Here are bulk modulus, transverse speed of sound, elastic constant C11 and formation energy for 14 crystals of space group R-3m that contain indium. Every value was calculated with PET-OMAD-S, using UPET.

| crystal | bulk modulus (GPa) | transverse speed of sound (km/s) | C11 (GPa) | formation energy (eV/atom) |
|---|---|---|---|---|
| Sc8AlInN10 | 193.09 | 5.33 | 392.70 | -1.77 |
| Sc4InN5 | 196.92 | 4.94 | 395.69 | -1.63 |
| YSc2InN4 | 177.12 | 4.38 | 345.42 | -1.44 |
| Sc2AlInN4 | 204.47 | 4.58 | 385.03 | -1.27 |
| Sc2GaInN4 | 196.97 | 3.77 | 361.84 | -1.01 |
| CsInS2 | 46.32 | 2.05 | 71.20 | -0.91 |
| YInN2 | 166.46 | 3.41 | 317.30 | -0.88 |
| NaInSe2 | 40.63 | 2.11 | 81.35 | -0.80 |
| Sc2GaIn2N5 | 191.00 | 3.66 | 353.23 | -0.77 |
| InAlN2 | 199.59 | 4.41 | 410.66 | -0.49 |
| GaInSe2 | 51.07 | 1.81 | 79.97 | -0.41 |
| GaInN2 | 194.77 | 3.33 | 321.18 | 0.04 |
| Zn3In2 | 51.00 | 1.38 | 98.53 | 0.09 |
| AlInBi2 | 47.43 | 1.38 | 72.25 | 0.11 |

The highest formation energy in the table belongs to AlInBi2 at 0.11 eV/atom, and the lowest to Sc8AlInN10 at -1.77 eV/atom. Crystals with a higher transverse speed of sound mostly have a lower formation energy, though not in every case. Compare InAlN2 with CsInS2: InAlN2 has the higher transverse speed of sound, 4.41 km/s against 2.05 km/s, while its formation energy of -0.49 eV/atom is higher than the -0.91 eV/atom of CsInS2. If you take the 6 crystals that contain scandium, their formation energy averages -1.31 eV/atom, while the rest come to -0.41 eV/atom. Similar transverse speed of sound doesn't guarantee similar formation energy. For YSc2InN4 and InAlN2, the transverse speed of sound is 4.38 km/s and 4.41 km/s, while the formation energy is -1.44 eV/atom and -0.49 eV/atom.